The table lists the minimum direct gaps of 9 crystals of three elements, calculated with PBE in CP2K 2026.2. Structures come from an earlier relaxation with PBEsol. Unlike the other columns, the mean atomic mass needs no calculation and follows from the formula.

| crystal | structure | mean atomic mass (u) | minimum direct gap (eV) |
|---|---|---|---|
| Si2CN4 | Aea2 | 17.7 | 4.368 |
| Mg3ZnO4 | R-3m | 25.3 | 3.362 |
| Al3InN4 | Cm | 31.5 | 2.343 |
| Zn2SiO4 | Pbam | 31.8 | 2.352 |
| SrCaO2 | P-6m2 | 39.9 | 3.399 |
| Zr2HfO6 | I4/mmm | 50.8 | 3.784 |
| W3MoO12 | P4/mmm | 52.5 | 0.196 |
| Cd5Se2S3 | R3m | 81.6 | 0.731 |
| Cd2TeSe | Pmc2_1 | 107.8 | 0.599 |

- Si2CN4 has the largest minimum direct gap, at 4.368 eV. W3MoO12 has the smallest, at 0.196 eV.
- The mean atomic mass and the minimum direct gap tend to move in opposite directions: where the mean atomic mass is higher, the minimum direct gap is usually smaller.
- An exception appears with Zr2HfO6, whose mean atomic mass of 50.8 u exceeds that of Al3InN4 (31.5 u). Its minimum direct gap, 3.784 eV, is nevertheless larger than that of Al3InN4, 2.343 eV.